Calculated density of states near the Fermi level and Fermi velocity of crystals of three elements

Using PBE in Elk, we obtain the density of states near the Fermi level and Fermi velocity of 19 crystals of three elements. The table below lists the results. For the structures, we rely on a prior relaxation with PBEsol.

```
crystal            DOS within 0.2 eV of the Fermi level (states/eV per atom)  mean Fermi velocity (×10⁵ m/s)
GaCuSn (I4mm)                                                          0.394                           11.37
GaAuSn (I4mm)                                                          0.431                           10.64
Ag2HgSn (F-43m)                                                        0.405                            9.96
Al2InPt (P-3m1)                                                        0.322                            9.23
CuAgGe2 (P-3m1)                                                        0.354                            9.17
NiAg2Sn (Heusler)                                                      0.493                            6.60
InNi2Ge (Heusler)                                                      0.393                            6.11
VMoH (Cm)                                                              0.400                            5.39
TiTaW2 (Pmmm)                                                          1.213                            4.53
Cd2PF (R-3m)                                                           0.185                            4.44
AlCoAg (I4mm)                                                          0.474                            4.31
GeSn2Pb (P3m1)                                                         0.204                            4.08
TiNbAl2 (I4/mmm)                                                       0.662                            3.96
TiAlAg2 (P4mm)                                                         0.610                            3.93
W2SiB (P-6m2)                                                          0.584                            3.82
NbVN2 (P-6m2)                                                          0.300                            3.27
HfMoN2 (P-6m2)                                                         0.274                            2.48
ZnCuO2 (R3m)                                                           0.640                            2.35
TiWC (P3m1)                                                            0.326                            2.21
```

GaCuSn has the highest Fermi velocity in the table, 11.37 ×10⁵ m/s, and TiWC has the lowest, 2.21 ×10⁵ m/s. The table shows no clear relation between the density of states near the Fermi level and the Fermi velocity. The mean Fermi velocity is 8.53 ×10⁵ m/s among the 5 crystals that contain tin and 4.66 ×10⁵ m/s among the others.